Calculated mean nearest-neighbour distances of crystals that contain indium

We calculated the mean nearest-neighbour distances of 13 crystals that contain indium with LDA, using CP2K, and the results are collected in the following table. Unlike the other columns, the mean atomic mass is determined by the formula alone and is not a result of the calculations.

\begin{tabular}{lrr}
\hline
crystal & mean atomic mass (u) & mean nearest-neighbour distance (Å) \\
\hline
In4AsP2N (P-42m) & 76 & 2.35 \\
Ga2In6Te6SeS (P1) & 107 & 2.86 \\
Ga5InSb3N3 (Cm) & 73 & 2.13 \\
InSbTe3 (P2/m) & 124 & 2.96 \\
In2TeS (Pmn2\_1) & 97 & 2.61 \\
AlInS3 (R32) & 48 & 2.43 \\
ScInO3 (Cm) & 42 & 2.04 \\
Ca2InSb (Amm2) & 79 & 3.05 \\
Al3GaInBN6 (Cm) & 30 & 1.79 \\
In4As3N (P-43m) & 87 & 2.37 \\
Sc3GaInN5 (R3m) & 39 & 2.20 \\
GaIn4Sb5 (Imm2) & 114 & 2.73 \\
In6As3P2N (P3m1) & 82 & 2.47 \\
\hline
\end{tabular}

The mean nearest-neighbour distance tends to be larger where the mean atomic mass is higher, although the trend is not strict. An exception is In2TeS: its mean atomic mass (97 u) is higher than that of Ca2InSb (79 u), yet its mean nearest-neighbour distance (2.61 Å) is smaller than that of Ca2InSb (3.05 Å).